## Crystals that contain nitrogen: electron mean free path at 300 K, formation energy, elastic constant C33 and elastic constant C12

This brief collects calculated values of electron mean free path at 300 K, formation energy, elastic constant C33 and elastic constant C12 for 12 crystals that contain nitrogen. All calculations were done with PBEsol in the unnamed code.

| crystal | structure | electron mean free path at 300 K (nm) | formation energy (eV/atom) | C33 (GPa) | C12 (GPa) |
|---|---|---|---|---|---|
| TaW2CN2 | P-6m2 | 8.58 | -0.679 | 876 | 211.03 |
| Nb4WC2N3 | P-6m2 | 7.38 | -0.909 | 838 | 245.51 |
| VMo3N4 | P-3m1 | 4.09 | -0.770 | 804 | 208.82 |
| TaWMoN3 | R3 | 3.00 | -0.715 | 780 | 199.57 |
| Nb2WCN2 | P-6m2 | 7.97 | -0.753 | 736 | 245.41 |
| TaNbVN3 | P-6 | 14.01 | -1.239 | 664 | 222.46 |
| ZrTaNb2N4 | P-6m2 | 12.62 | -1.432 | 650 | 200.87 |
| HfNb2VN4 | P-6m2 | 8.40 | -1.368 | 642 | 183.33 |
| TiNbCN | I4_1md | 4.51 | -1.215 | 616 | 128.30 |
| Zr2TiNbN4 | P-6m2 | 3.72 | -1.691 | 582 | 168.94 |
| Ta2N | P-31m | 6.43 | -1.053 | 500 | 186.52 |
| Nb4Si2CN | P-3m1 | 5.39 | -0.749 | 325 | 156.89 |

At 876 GPa, the elastic constant C33 of TaW2CN2 is the highest in the set. At the other end is Nb4Si2CN, with 325 GPa. On the whole, the elastic constant C12 and the elastic constant C33 rise together: a higher elastic constant C12 mostly goes with a higher elastic constant C33. For Nb2WCN2 and TaW2CN2, the relation is reversed. The elastic constant C12 of Nb2WCN2 is higher (245.41 GPa against 211.03 GPa), but its elastic constant C33 is lower (736 GPa against 876 GPa).